Single layers that contain sulfur: mean nearest-neighbour distance and band gap

This file covers 13 single layers that contain sulfur. Their mean nearest-neighbour distance and band gap are results of calculations with LDA in the unnamed plane-wave code, not measured values.

| crystal | mean nearest-neighbour distance (Å) | band gap (eV) |
|---|---|---|
| GaInSeS | 2.4662 | 2.0 |
| WSeS | 2.4280 | 1.8 |
| MoSeS | 2.4209 | 1.8 |
| GePb3S4 | 2.5615 | 1.4 |
| Sn4SeS7 | 2.5640 | 1.3 |
| Ge3PbS4 | 2.4137 | 1.2 |
| TaSeS | 2.4823 | 0.0 |
| NbSeS | 2.4854 | 0.0 |
| PtSeS | 2.4318 | 0.0 |
| TiPt2Se3S3 | 2.4258 | 0.0 |
| VPS4 | 2.0966 | 0.0 |
| NbPt2Se3S3 | 2.4447 | 0.0 |
| TaSnS4 | 2.4631 | 0.0 |

Values of the mean nearest-neighbour distance lie between 2.0966 Å, for VPS4, and 2.5640 Å, for Sn4SeS7. The values of the band gap and of the mean nearest-neighbour distance appear unrelated across these crystals.